### Computed formation energy, mean nearest-neighbour distance and lattice parameter c for crystals of space group Imm2 that contain nitrogen

The table covers 8 crystals of space group Imm2 that contain nitrogen. Their formation energy, mean nearest-neighbour distance and lattice parameter c were obtained from calculations with rVV10 in the unnamed plane-wave code.

```
crystal    formation energy (eV/atom)  mean nearest-neighbour distance (Å)  c (Å)
AgNO2                          -0.214                                 1.52   5.17
B2AsN                           0.336                                 1.62   5.67
ScB3N4                         -0.532                                 1.52   5.24
InB3N4                         -0.114                                 1.53   5.20
AlB3N4                         -0.910                                 1.51   4.72
AlGa2B2N5                      -0.734                                 1.71   4.25
B2PN                           -0.088                                 1.62   5.08
B3SbN4                         -0.076                                 1.49   6.24
```

In the table, AlGa2B2N5 has the smallest lattice parameter c, 4.25 Å, and B3SbN4 the largest, 6.24 Å. Crystals with a larger lattice parameter c tend to have a higher formation energy as well. ScB3N4 and B2PN do not follow this: ScB3N4 has the larger lattice parameter c (5.24 Å against 5.08 Å), but its formation energy is lower (-0.532 eV/atom against -0.088 eV/atom).